For 8 films with (110) faces, the table gives the work function and density of states near the Fermi level as calculated with WC. The calculations were run in PySCF. Before these calculations, the structures had been relaxed with PBE.

| crystal | crystal structure | film | work function (eV) | DOS within 0.2 eV of the Fermi level (states/eV per atom) |
|---|---|---|---|---|
| CuAu(110) | P4/mmm | 6.1 Å | 5.1 | 0.34 |
| Nb(110) | bcc | 7.0 Å | 5.0 | 1.39 |
| TaNb3(110) | Fm-3m | 11.7 Å | 4.9 | 1.44 |
| AlPt(110) | CsCl type | 19.7 Å | 4.9 | 0.35 |
| NbAu(110) | – | 9 Å, Au at the surface | 4.7 | 0.88 |
| KPb2(110) | – | 11 Å, Pb at the surface | 4.4 | 1.37 |
| Li2CuGe(110) | F-43m | 8.5 Å | 4.0 | 0.38 |
| K(110) | bcc | 14.9 Å | 2.4 | 0.90 |

Knowing the work function of one of these crystals doesn't tell you much about its density of states near the Fermi level. Of all the crystals here, CuAu(110) has the largest work function (5.1 eV), while K(110) has the smallest (2.4 eV).